Computed values of mean nearest-neighbour distance, density of states near the Fermi level and surface energy for films with (110) faces that contain gold

For this report, the mean nearest-neighbour distance, density of states near the Fermi level and surface energy of 15 films with (110) faces that contain gold were calculated with r2SCAN using the unnamed code, and the results are collected in the following table.

```
crystal,crystal structure,film,mean nearest-neighbour distance (Å),DOS within 0.2 eV of the Fermi level (states/eV per atom),surface energy (J/m²)
Ag8Au(110),I4/mmm,12.2 Å,2.88,0.29,1.048
Li2GaAu(110),F-43m,10.9 Å,2.60,0.34,0.896
Zn2AuPd(110),Heusler,6.6 Å,2.63,0.35,1.087
Au(110),fcc,5.7 Å,2.78,0.35,1.070
In2Au(110),antifluorite,11.8 Å,2.82,0.38,0.684
InAuSn(110),C2/m,10.7 Å,2.76,0.42,0.576
LiGaAu(110),half-Heusler,14.9 Å,2.57,0.44,0.681
Al3Ni2Au3(110),P4mm,4.6 Å,2.52,0.54,0.985
Sc3AuRu2(110),P4/mmm,9.2 Å,2.71,0.65,1.851
Nb2Au3(110),I4/mmm,8.1 Å,2.82,0.86,1.708
Ta8Au(110),I4/mmm,20.4 Å,2.82,0.89,3.014
Hf2Au(110),I4/mmm,11.3 Å,2.88,0.94,2.096
AuPd(110),P4/mmm,6.0 Å,2.82,1.00,1.504
V8Au(110),I4/mmm,18.8 Å,2.54,1.15,3.225
Zr4AgAu(110),P4/mmm,9.2 Å,2.91,1.34,1.829
```

Crystals with a higher surface energy tend to have a higher density of states near the Fermi level as well, although this is a general tendency and not a strict rule. Ag8Au(110) does not follow this trend, however: its surface energy is higher than that of InAuSn(110) (1.048 J/m² against 0.576 J/m²), yet its density of states near the Fermi level, 0.29 states/eV per atom, is lower than the 0.42 states/eV per atom of InAuSn(110).